Results for crystals of space group Pm that contain sulfur: density, formation energy and mean nearest-neighbour distance

The table below lists the density, formation energy and mean nearest-neighbour distance of 8 crystals of space group Pm that contain sulfur, calculated with r2SCAN+D3(BJ) in VASP 6.6.1.

| crystal | density (g/cm³) | formation energy (eV/atom) | mean nearest-neighbour distance (Å) |
|---|---|---|---|
| W2Te3S | 8.768 | -0.255 | 2.6085 |
| Sn2TeSe2S | 5.633 | -0.376 | 2.6856 |
| ReMo3Te4S4 | 7.226 | -0.485 | 2.5190 |
| VMo3Te4S4 | 6.335 | -0.617 | 2.4996 |
| TaSnSe2S2 | 6.061 | -0.755 | 2.5246 |
| TiSnSe3S | 5.110 | -0.858 | 2.5366 |
| MoSeS | 5.974 | -0.898 | 2.4415 |
| NbMoSe2S2 | 5.788 | -1.001 | 2.4814 |

At the top of the range for formation energy is W2Te3S, with -0.255 eV/atom. At the bottom is NbMoSe2S2, with -1.001 eV/atom. As the formation energy becomes higher, the mean nearest-neighbour distance mostly becomes larger too, with some exceptions. The trend does not hold everywhere. Compare ReMo3Te4S4 and TiSnSe3S, with a formation energy of -0.485 eV/atom and -0.858 eV/atom respectively. Although ReMo3Te4S4 has the higher formation energy, its mean nearest-neighbour distance of 2.5190 Å is smaller than the 2.5366 Å found for TiSnSe3S.